For this report, the density, effective hole mass and mean nearest-neighbour distance of 9 crystals that contain tellurium were calculated with PBE using GPAW, and the results are collected in the following table.

| crystal | structure | density (g/cm³) | hole mass (mₑ) | mean nearest-neighbour distance (Å) |
|---|---|---|---|---|
| Cd2TeSe | Cm | 5.485 | 0.2 | 2.730 |
| GeTe | R3m | 5.957 | 0.2 | 2.847 |
| ZnBeCdTe3 | P3m1 | 5.412 | 0.3 | 2.593 |
| Na2Bi2Te3Se | Imm2 | 6.047 | 0.3 | 3.069 |
| Ca3Te2Se | P-6m2 | 4.066 | 0.5 | 3.122 |
| HfSnTe4 | I-4 | 5.463 | 0.5 | 2.760 |
| Zn3TeO2 | Cmc2_1 | 5.994 | 0.8 | 2.136 |
| CdPbTe2 | P3m1 | 5.739 | 0.8 | 2.929 |
| BaCaMgTeO6 | F-43m | 5.405 | 1.2 | 2.134 |

At 6.047 g/cm³, the density of Na2Bi2Te3Se is the highest in the table, whereas Ca3Te2Se has the lowest density, with 4.066 g/cm³. Knowing the density of a crystal in this table does not give a clear indication of its effective hole mass. Although the density of ZnBeCdTe3 (5.412 g/cm³) is almost equal to that of BaCaMgTeO6 (5.405 g/cm³), the two crystals differ clearly in effective hole mass, with 0.3 mₑ and 1.2 mₑ.